Calculations with PBEsol in Quantum ESPRESSO 7.5 gave the minimum direct gap, ionisation energy, electron affinity and mean nearest-neighbour distance of 17 films with (010) faces that contain oxygen, which are collected in this table.

| crystal | crystal structure | film | minimum direct gap (eV) | ionisation energy (eV) | electron affinity (eV) | mean nearest-neighbour distance (Å) |
|---|---|---|---|---|---|---|
| Na3In2CoO6(010) | C2/m | 9.4 Å | 0.5 | 3.65 | 3.21 | 2.07 |
| Mg3ZnO4(010) | C2/m | 4.5 Å | 0.7 | 4.32 | 3.62 | 2.03 |
| Ba2TaBiO6(010) | C2/m | 9.0 Å | 0.9 | 4.44 | 3.58 | 2.13 |
| V2SeO4(010) | – | 12 Å, Se at the surface | 1.1 | 6.12 | 5.33 | 1.76 |
| TaVO5(010) | P2_1/m | 7.4 Å | 1.8 | 6.63 | 4.93 | 1.77 |
| SrCa3O4(010) | C2/m | 8.6 Å | 2.0 | 3.42 | 1.45 | 2.30 |
| Ba2LaSbO6(010) | C2/m | 9.1 Å | 2.1 | 5.08 | 3.02 | 2.16 |
| MgZnO2(010) | Cm | 4.9 Å | 2.2 | 5.66 | 3.48 | 1.90 |
| Sr2ZnWO6(010) | P2_1/c | 8.4 Å | 2.3 | 5.86 | 3.54 | 1.98 |
| HfSnO4(010) | P2_1/c | 4.8 Å | 2.4 | 7.77 | 5.41 | 1.98 |
| La2S2O(010) | Pnma | 4.1 Å | 2.7 | 5.25 | 2.58 | 2.47 |
| SiGeO4(010) | P2_1/c | 8.6 Å | 3.0 | 8.45 | 5.43 | 1.76 |
| TaAlO4(010) | Pbcn | 11.3 Å | 3.4 | 7.14 | 3.76 | 1.84 |
| LaBO3(010) | Pnma | 5.1 Å | 3.6 | 6.26 | 2.66 | 1.55 |
| ZrTiO4(010) | P2_1/m | 3.6 Å | 3.8 | 7.76 | 4.16 | 1.88 |
| SiO2(010) | Pna2_1 | 14.1 Å | 3.8 | 8.01 | 4.21 | 1.60 |
| KClO3(010) | – | 8 Å, O at the surface | 5.0 | 6.64 | 1.60 | 1.74 |

The minimum direct gap tended to follow the ionisation energy. Crystals whose ionisation energy was higher generally showed a larger minimum direct gap. One counterexample was TaVO5(010), whose ionisation energy of 6.63 eV was higher than that of La2S2O(010), at 5.25 eV. Its minimum direct gap, 1.8 eV, was nevertheless smaller than the 2.7 eV found for La2S2O(010).